Computed density and mean nearest-neighbour distance in crystals that contain titanium

For this exercise I calculated the density and mean nearest-neighbour distance of 15 crystals that contain titanium with PET-OMAD-S, running UPET 0.3.1, and collected the results in the table below. The formula alone fixes the mean atomic mass, so this column does not depend on the calculations.

```
crystal	structure	density (g/cm³)	mean nearest-neighbour distance (Å)	mean atomic mass (u)
HfTi3O8	Pm	3.585	1.8541	37.5
TiBe	CsCl type	3.846	2.5173	28.4
TiAlC2	P4/mmm	4.176	2.1394	24.7
Ti6Ga2B	P-62m	5.425	2.5078	48.6
BaTiO3	R3m	6.060	2.0522	46.6
Ti3SnC2	P6_3/mmc	6.101	2.2411	47.7
TiCdSb2	R3m	6.438	2.7392	100.9
TiMoSnC	Pmm2	6.533	2.1858	68.6
TiVW2Se8	Cmm2	7.277	2.4438	91.5
TiNiGe	Pnma	7.354	2.4235	59.7
MgTiAu2Ge2	R3m	8.991	2.6235	101.9
Zr2Hf3TiN6	C2/m	10.471	2.2114	70.8
TiPt3Si3Ge	Pm	10.703	2.4579	98.7
TiTa2	Cmcm	13.212	2.7884	136.6
Ti5Ir6Mo	Pm	14.078	2.6116	124.1
```

Of all entries, TiTa2 has the largest mean nearest-neighbour distance, at 2.7884 Å, and HfTi3O8 the smallest, at 1.8541 Å. On the whole, mean nearest-neighbour distance rises with mean atomic mass in this table, though not in every case. Not every pair fits. The mean nearest-neighbour distance of TiMoSnC is smaller than that of TiBe (2.1858 Å against 2.5173 Å), although the mean atomic mass of TiMoSnC is higher (68.6 u against 28.4 u).